Each of the 11 crystals of three elements in the table was calculated with MACE-MPA-0 in MACE 0.3.16, and the rows give the resulting density and mean nearest-neighbour distance.

| crystal | density (g/cm³) | mean nearest-neighbour distance (Å) |
|---|---|---|
| Ga3SbN4 (Cm) | 5.976 | 1.9918 |
| Nb2CN (Imm2) | 7.752 | 2.2275 |
| GeSn3O8 (Cmmm) | 6.522 | 1.9923 |
| Zn3CdTe4 (P3m1) | 5.390 | 2.7105 |
| AlGaTe5 (I-4) | 5.294 | 2.7312 |
| NiCu3Ir4 (P2) | 15.975 | 2.5963 |
| MgZn3S4 (Pm) | 3.451 | 2.3672 |
| Ni2CuO3 (I4/mmm) | 6.652 | 2.1061 |
| YHO (P4/nmm) | 4.645 | 2.2720 |
| VMn2Si (Heusler) | 6.833 | 2.4611 |
| AlGaO3 (R-3c) | 5.069 | 1.8538 |

The highest density in this set belongs to NiCu3Ir4 (15.975 g/cm³) and the lowest to MgZn3S4 (3.451 g/cm³). In these data the mean nearest-neighbour distance does not follow the density in any evident way.